We calculated the work function, surface energy and density of states near the Fermi level of 10 films with (110) faces with PBEsol in VASP 6.6.1. The table collects the results.

| crystal | crystal structure | film | work function (eV) | surface energy (J/m²) | DOS within 0.2 eV of the Fermi level (states/eV per atom) |
|---|---|---|---|---|---|
| ZrTiS2(110) | P4mm | 7.4 Å | 3.23 | 0.7 | 0.7 |
| LiZn(110) | CsCl type | 12.9 Å | 3.39 | 0.7 | 0.4 |
| TiTaC2(110) | P4/mmm | 6.6 Å | 3.73 | 1.8 | 0.2 |
| Mn2GaCo(110) | F-43m | 4.0 Å | 4.31 | 2.4 | 0.7 |
| Al2Cu(110) | Pmmm | 8.7 Å | 4.31 | 1.0 | 0.4 |
| Si2GeC(110) | Pmn2_1 | 9.2 Å | 4.36 | 1.5 | 0.2 |
| NiSn(110) | Pnma | 9.6 Å | 4.45 | 1.5 | 0.5 |
| TiAlRu2(110) | Heusler | 4.3 Å | 4.70 | 2.6 | 1.1 |
| MnCoNiPd(110) | Pmm2 | 6.4 Å | 4.86 | 2.0 | 1.0 |
| Pd(110) | fcc | 12.3 Å | 4.96 | 2.0 | 2.3 |

As a tendency, a larger work function is found together with a higher surface energy. Mn2GaCo(110) runs against this tendency: its surface energy is higher than that of NiSn(110) (2.4 J/m² vs. 1.5 J/m²), but its work function is smaller (4.31 eV vs. 4.45 eV).